All entries are calculated values: the volume per atom and shear modulus of 8 crystals of space group Pa-3, computed with PET-OMAD-S using UPET.

| crystal | volume per atom (Å³) | shear modulus (GPa) |
|---|---|---|
| HgSe2 | 24.988 | 11.7 |
| CdSe2 | 24.051 | 19.3 |
| AlAs | 20.981 | 38.3 |
| RuSe2 | 17.235 | 100.9 |
| NiAs2 | 15.594 | 53.5 |
| SnO2 | 11.121 | 101.2 |
| GeO2 | 8.709 | 150.9 |
| SiO2 | 7.367 | 221.7 |

Among these crystals, HgSe2 has the largest volume per atom (24.988 Å³) and SiO2 the smallest volume per atom (7.367 Å³). A higher shear modulus is, for most entries, accompanied by a smaller volume per atom. One exception concerns RuSe2 and NiAs2. The shear modulus is higher for RuSe2 (100.9 GPa) than for NiAs2 (53.5 GPa), whereas the volume per atom is larger for RuSe2 (17.235 Å³) than for NiAs2 (15.594 Å³). Among the entries, 3 crystals contain oxygen. Their mean volume per atom is 9.066 Å³, against 20.570 Å³ for the rest of the table.